Crystals that contain germanium and their calculated maximum zone-centre phonon frequency without LO shift and minimum optical phonon frequency

Below are the maximum zone-centre phonon frequency without LO shift and minimum optical phonon frequency of 16 crystals that contain germanium. They were calculated with PBEsol. The program was CP2K 2026.2. Unlike the other columns, the mean atomic mass does not come from the calculations. It is read off the formula.

| crystal | max. phonon at Γ, no LO shift (cm⁻¹) | mean atomic mass (u) | min. optical phonon at Γ (cm⁻¹) |
|---|---|---|---|
| GeSn (I-4m2) | 229.14 | 95.67 | 37.27 |
| Ge3PbSe8 (Cmmm) | 195.40 | 88.07 | -93.28 |
| SiGe (R3m) | 457.30 | 50.36 | 79.90 |
| CaYGeH (P-6m2) | 1191.70 | 50.66 | -89.28 |
| Si2GeSn (P-4m2) | 368.97 | 61.88 | 69.95 |
| ZrGeO4 (C2/m) | 870.67 | 37.98 | 83.33 |
| Zr2SiGeS2 (P-4m2) | 324.13 | 57.88 | 129.51 |
| GeC (P6_3mc) | 753.67 | 42.32 | 116.25 |
| Ge2SnPb (Pmm2) | 217.28 | 117.79 | 20.66 |
| Ge6Te2Se3S (C2/m) | 184.15 | 80.00 | -101.10 |
| Ge3As4 (I-43d) | 252.42 | 73.94 | 35.39 |
| Ru2SiGe (Pmn2_1) | 396.46 | 75.71 | 122.61 |
| CsLiGe2 (Imm2) | 412.67 | 71.28 | -30.07 |
| SiGe (I-4m2) | 465.81 | 50.36 | 77.00 |
| TiNbSiGe (Pmmm) | 367.60 | 60.37 | -30.73 |
| SiGe2Sn (P-4m2) | 352.65 | 73.01 | 42.61 |

The maximum zone-centre phonon frequency without LO shift ranges from 184.15 cm⁻¹ for Ge6Te2Se3S to 1191.70 cm⁻¹ for CaYGeH. Where the mean atomic mass is higher, the maximum zone-centre phonon frequency without LO shift is usually lower.

Ru2SiGe and Zr2SiGeS2 go against this tendency. The mean atomic mass of Ru2SiGe is higher, at 75.71 u against 57.88 u. Yet its maximum zone-centre phonon frequency without LO shift is higher, at 396.46 cm⁻¹ against 324.13 cm⁻¹. Another counterexample involves GeSn and Ge6Te2Se3S. Of the two, GeSn has the higher mean atomic mass: 95.67 u, while Ge6Te2Se3S has 80.00 u. Still, GeSn has a maximum zone-centre phonon frequency without LO shift of 229.14 cm⁻¹, which is higher than the 184.15 cm⁻¹ of Ge6Te2Se3S. CaYGeH has a mean atomic mass of 50.66 u, close to the 50.36 u of SiGe (I-4m2). Its maximum zone-centre phonon frequency without LO shift of 1191.70 cm⁻¹ is clearly apart from the 465.81 cm⁻¹ of SiGe (I-4m2).

The table lists imaginary phonon frequencies as negative numbers. Any negative entry therefore signals an imaginary mode. Such a mode tells us that the structure is not stable in this form.